This table gives mean nearest-neighbour distance, elastic constant C44, bulk modulus and Young's modulus for 11 crystals of space group P3m1, all values calculated with Stillinger-Weber in LAMMPS.

```
crystal     mean nearest-neighbour distance (Å)  C44 (GPa)  bulk modulus (GPa)  Young's modulus (GPa)
ZnCd2HgTe4                                 2.73       15.7                45.7                     49
Zn5HgTe6                                   2.65       16.6                49.8                     50
Zn5CdTe6                                   2.65       17.6                50.3                     54
Zn2CdTe2Se                                 2.58       23.8                55.4                     62
Hg8Se3S5                                   2.55       19.8                61.6                     59
Zn3Hg3Se5S                                 2.50       21.0                63.4                     65
Zn5HgSe6                                   2.46       22.0                61.8                     68
Zn5CdSe6                                   2.46       24.3                62.6                     75
Zn6Te2SeS3                                 2.43       26.9                99.9                     95
Zn6Cd2SeS7                                 2.37       27.2                82.1                     87
Zn5CdS6                                    2.35       24.0                78.2                     74
```

In most cases the Young's modulus is higher where the elastic constant C44 is higher. Zn2CdTe2Se departs from this: its elastic constant C44 is higher than that of Zn3Hg3Se5S (23.8 GPa against 21.0 GPa), yet its Young's modulus is lower (62 GPa against 65 GPa). For the 7 crystals that contain selenium, the mean elastic constant C44 is 23.6 GPa, against 18.5 GPa for the others.